The following table gives calculated values for 6 crystals of the CsCl type that contain tungsten. The mean nearest-neighbour distance and maximum zone-centre phonon frequency without LO shift were computed with PET-OMat-S, and all runs were performed with UPET 0.3.1.

| crystal | mean nearest-neighbour distance (Å) | max. phonon at Γ, no LO shift (cm⁻¹) |
|---|---|---|
| NbW | 2.81 | 229 |
| CuW | 2.63 | 196 |
| WMo | 2.75 | 176 |
| MnW | 2.60 | 143 |
| CoW | 2.60 | 84 |
| NiW | 2.60 | 46 |

A larger mean nearest-neighbour distance is, for the most part, accompanied by a higher maximum zone-centre phonon frequency without LO shift. The comparison of WMo with CuW runs against this tendency. Although the mean nearest-neighbour distance of WMo is larger, at 2.75 Å compared with 2.63 Å, its maximum zone-centre phonon frequency without LO shift of 176 cm⁻¹ is lower than the 196 cm⁻¹ of CuW.